The density, band gap and lattice parameter a given here for 8 crystals of space group P-6m2 that contain tellurium came from PBE+D3(BJ) calculations run in CP2K.

| crystal | density (g/cm³) | band gap (eV) | a (Å) |
|---|---|---|---|
| HgCdTe2 | 6.886 | 0.000 | 4.9426 |
| GaInTe2 | 5.562 | 0.227 | 4.2093 |
| GaTe | 5.398 | 0.292 | 4.0934 |
| GaTlTeSe | 6.591 | 0.000 | 4.1170 |
| Ga2TeS | 4.800 | 0.000 | 3.8587 |
| GaInTeSe | 5.397 | 0.000 | 4.0561 |
| ZnPbTe2 | 5.959 | 0.379 | 4.3303 |
| InTe | 5.653 | 0.207 | 4.3330 |

Knowing the band gap of a crystal here gave no clear indication of its lattice parameter a.